# Computed net spin moment per atom and band gap for crystals that contain oxygen

Listed here are 14 crystals that contain oxygen together with their net spin moment per atom and band gap, which were computed with HSE06 using the unnamed code. Each structure entered these calculations after a prior relaxation with r2SCAN. The mean atomic mass needs no calculation of the crystal and is obtained from the formula alone.

| crystal | net moment per atom (μB) | mean atomic mass (u) | band gap (eV) |
|---|---|---|---|
| Be3CoO4 (I-42m) | 0.375 | 18.75 | 4.20 |
| TiV7O16 (P1) | 0.292 | 27.52 | 1.85 |
| VWO4 (P2_1/m) | 0.245 | 49.80 | 0.00 |
| HfTiMo2O8 (P2/m) | 0.333 | 45.52 | 0.00 |
| ZrRuPb2O6 (Fm-3m) | 0.200 | 70.27 | 0.00 |
| Li4Nb3Mn3Te2O16 (Cm) | 0.500 | 35.09 | 1.72 |
| InMoO4 (Cmmm) | 0.167 | 45.79 | 1.94 |
| LuMoO4 (Cmmm) | 0.167 | 55.82 | 1.70 |
| TiNiO3 (R-3) | 0.400 | 30.91 | 3.93 |
| Sr2WMoO6 (Fm-3m) | 0.200 | 55.10 | 0.00 |
| LaMnSbO (P4/nmm) | 0.000 | 82.90 | 1.23 |
| Ba3IrO6 (C2/m) | 0.300 | 70.02 | 1.67 |
| NbFeO4 (P2/c) | 0.833 | 35.46 | 3.26 |
| HfTi2WO8 (Cmmm) | 0.167 | 48.84 | 0.00 |

There is a general tendency for the net spin moment per atom to be smaller in crystals whose mean atomic mass is higher. The tendency does not hold for every pair. Ba3IrO6 has the higher mean atomic mass (70.02 u against 45.79 u for InMoO4), yet its net spin moment per atom of 0.300 μB is larger than that of InMoO4, at 0.167 μB. The net spin moment per atom is largest for NbFeO4, at 0.833 μB, and smallest for LaMnSbO, at 0.000 μB.